Density, band gap and lattice parameter a of crystals of space group P3m1

6 crystals of space group P3m1 were calculated with rVV10 in VASP. The table gives their density, band gap and lattice parameter a.

| crystal | density (g/cm³) | band gap (eV) | a (Å) |
|---|---|---|---|
| Al2InAs3 | 4.676 | 0.000 | 3.88 |
| HfSnSeS3 | 5.426 | 0.527 | 3.73 |
| SnSbCl | 4.845 | 0.000 | 4.46 |
| WMoTe2Se2 | 7.976 | 0.486 | 3.48 |
| SiSeS | 3.762 | 0.550 | 3.44 |
| Sn2Te3Se | 6.121 | 0.000 | 4.20 |

Where the band gap is larger, the lattice parameter a is usually smaller. Compare HfSnSeS3 with WMoTe2Se2: band gap 0.527 eV and 0.486 eV, lattice parameter a 3.73 Å and 3.48 Å. Here the larger band gap comes with the larger lattice parameter a.